A table of band gap and mean nearest-neighbour distance for crystals that contain arsenic

The table below lists the band gap and mean nearest-neighbour distance of 14 crystals that contain arsenic, calculated with r2SCAN+D3(BJ) in the unnamed code. Unlike the other columns, the mean atomic mass comes from the chemical formula, not from the calculations.

| crystal | structure | mean atomic mass (u) | band gap (eV) | mean nearest-neighbour distance (Å) |
|---|---|---|---|---|
| AsS2 | C2/m | 46 | 1.22 | 2.183 |
| Ga7As6P | R3 | 69 | 1.27 | 2.410 |
| Al4AsN3 | P3m1 | 28 | 0.00 | 2.002 |
| CaBiAsO6 | P312 | 47 | 2.24 | 1.935 |
| AsH2C8SF3 | P-1 | 17 | 1.22 | 1.346 |
| GaB5AsN5 | P1 | 22 | 0.00 | 1.531 |
| AlGa3InAs5 | R3m | 73 | 0.60 | 2.457 |
| MgAsSe3 | R-3 | 67 | 1.77 | 2.398 |
| GaIn2AsP2 | Cc | 73 | 1.06 | 2.436 |
| As2S3 | C2/m | 49 | 1.01 | 2.313 |
| Ga2AsI | Cm | 85 | 0.00 | 2.525 |
| Ga6AsN5 | P31m | 47 | 1.50 | 1.986 |
| In2AsP | R3m | 84 | 0.52 | 2.574 |
| In3As2P | Pmm2 | 88 | 0.43 | 2.586 |

The mean nearest-neighbour distance ranges from 1.346 Å for AsH2C8SF3 up to 2.586 Å for In3As2P. In most cases a crystal with a larger mean nearest-neighbour distance than another also has a higher mean atomic mass. Not every pair follows this. For Al4AsN3 and CaBiAsO6 the mean nearest-neighbour distance is 2.002 Å and 1.935 Å, and the mean atomic mass is 28 u and 47 u, so Al4AsN3 has the larger mean nearest-neighbour distance but the lower mean atomic mass.